Each row of the table below is one of 13 films that contain nickel. The columns give the density of states near the Fermi level and mean nearest-neighbour distance, which we calculated with PBE in VASP.

\begin{tabular}{lrrrr}
\hline
crystal & crystal structure & film & DOS within 0.2 eV of the Fermi level (states/eV per atom) & mean nearest-neighbour distance (Å) \\
\hline
NiPd(10-10) & R-3m & 5.4 Å & 1.68 & 2.517 \\
NiRu(101) & – & 8 Å, Ni at the surface & 1.49 & 2.496 \\
Co2NiIr(110) & Pmmm & 6.3 Å & 1.44 & 2.494 \\
CoNiPt(100) & Imm2 & 6.6 Å & 1.21 & 2.475 \\
ZrNi(001) & Cmcm & 4.0 Å & 1.10 & 2.497 \\
NbNi2Ge(100) & Pmmn & 8.0 Å & 1.03 & 2.456 \\
Zr2NiP(010) & P2\_1/m & 7.3 Å & 0.93 & 2.456 \\
Ni2AsI(11-20) & – & 8 Å, I at the surface & 0.63 & 2.406 \\
HfNi4Si2Ge(001) & – & 12 Å, Hf at the surface & 0.54 & 2.329 \\
LuNi2B2C(100) & I4/mmm & 7.0 Å & 0.51 & 1.826 \\
BaNi2P2(100) & I4/mmm & 4.0 Å & 0.46 & 2.355 \\
Ni4PtSi5(001) & – & 11 Å, Pt at the surface & 0.41 & 2.365 \\
Ga3Ni2(0001) & P-3m1 & 9.9 Å & 0.39 & 2.446 \\
\hline
\end{tabular}

The mean nearest-neighbour distance and the density of states near the Fermi level tended to move together. Crystals whose mean nearest-neighbour distance was larger mostly had a density of states near the Fermi level that was higher. The trend breaks for Ga3Ni2(0001) and HfNi4Si2Ge(001). Although the mean nearest-neighbour distance of Ga3Ni2(0001) is larger (2.446 Å, compared with 2.329 Å for HfNi4Si2Ge(001)), the density of states near the Fermi level of Ga3Ni2(0001) is lower (0.39 states/eV per atom, compared with 0.54 states/eV per atom). Likewise, ZrNi(001) had a larger mean nearest-neighbour distance than Co2NiIr(110) (2.497 Å versus 2.494 Å). Its density of states near the Fermi level, however, was lower: we obtained 1.10 states/eV per atom for ZrNi(001) and 1.44 states/eV per atom for Co2NiIr(110).